## A table of basal-plane Drude plasma energy, basal-plane product of resistivity and mean free path and mean nearest-neighbour distance for crystals of two elements

For 12 crystals of two elements, we calculate the basal-plane Drude plasma energy, basal-plane product of resistivity and mean free path and mean nearest-neighbour distance with PBEsol, running the calculations in VASP, and collect the results in the table below. The mean atomic mass is simple arithmetic on the formula, not an output of the calculations.

\begin{tabular}{lrrrrr}
\hline
crystal & structure & basal-plane Drude plasma energy (eV) & mean atomic mass (u) & basal-plane product of resistivity and mean free path (×10⁻¹⁶ Ω m²) & mean nearest-neighbour distance (Å) \\
\hline
Ta2Nb3 & R-3m & 7.5 & 128 & 5.240 & 2.801 \\
CoIr & P-6m2 & 6.7 & 126 & 5.747 & 2.509 \\
CoCu & P4/mmm & 6.6 & 61 & 5.912 & 2.427 \\
WMo3 & P4/mmm & 8.0 & 118 & 6.595 & 2.716 \\
Pd3Si2 & P-3m1 & 6.8 & 75 & 7.913 & 2.472 \\
CoOs5 & R32 & 5.4 & 168 & 9.114 & 2.634 \\
Ti2Pd & I4/mmm & 4.7 & 67 & 10.261 & 2.709 \\
Ta2W3 & R-3m & 6.4 & 183 & 10.319 & 2.742 \\
Ga3Pt2 & P-3m1 & 5.7 & 120 & 14.442 & 2.524 \\
HfBe5 & P6/mmm & 3.7 & 37 & 17.252 & 2.223 \\
AlAu2 & I4/mcm & 5.4 & 140 & 20.053 & 2.671 \\
CaSi2 & CdI2 type & 3.7 & 32 & 26.211 & 2.589 \\
\hline
\end{tabular}

Where the basal-plane product of resistivity and mean free path is larger, the basal-plane Drude plasma energy tends to be lower. With a basal-plane product of resistivity and mean free path of 6.595 ×10⁻¹⁶ Ω m², WMo3 outranks CoIr at 5.747 ×10⁻¹⁶ Ω m². Its basal-plane Drude plasma energy, however, comes out higher: 8.0 eV for WMo3 against 6.7 eV for CoIr. Another exception involves Pd3Si2 and CoCu. The basal-plane product of resistivity and mean free path of Pd3Si2 is larger, at 7.913 ×10⁻¹⁶ Ω m² compared with 5.912 ×10⁻¹⁶ Ω m², but its basal-plane Drude plasma energy is higher: 6.8 eV versus 6.6 eV.